For 7 crystals of space group Cmcm, the density, Poisson's ratio and shear modulus were determined by calculation. The method was MACE-MPA-0 and the code was MACE.

```
crystal    density (g/cm³)  Poisson's ratio  shear modulus (GPa)
Ti2As2O                3.6             0.32                   15
VZnO3                  3.7             0.40                   24
CaCoSO                 3.8             0.34                   27
CsCaYTe3               4.3             0.28                    8
BaCaZr2O6              5.2             0.27                   78
BaSr2O3                5.3             0.28                   36
BaZr2PbO6              6.8             0.23                   71
```

Across the table, the Poisson's ratio spans from 0.23 in BaZr2PbO6 up to 0.40 in VZnO3. The Poisson's ratio and the density broadly move in opposite directions: where the former is higher, the latter is usually lower. Comparing VZnO3 with Ti2As2O illustrates a departure from the trend. With a Poisson's ratio of 0.40 against 0.32, VZnO3 might be expected to follow the pattern, yet its density of 3.7 g/cm³ is higher than the 3.6 g/cm³ found for Ti2As2O. A mean Poisson's ratio of 0.26 is obtained for the 3 crystals that contain barium, as opposed to 0.34 for the rest of the set.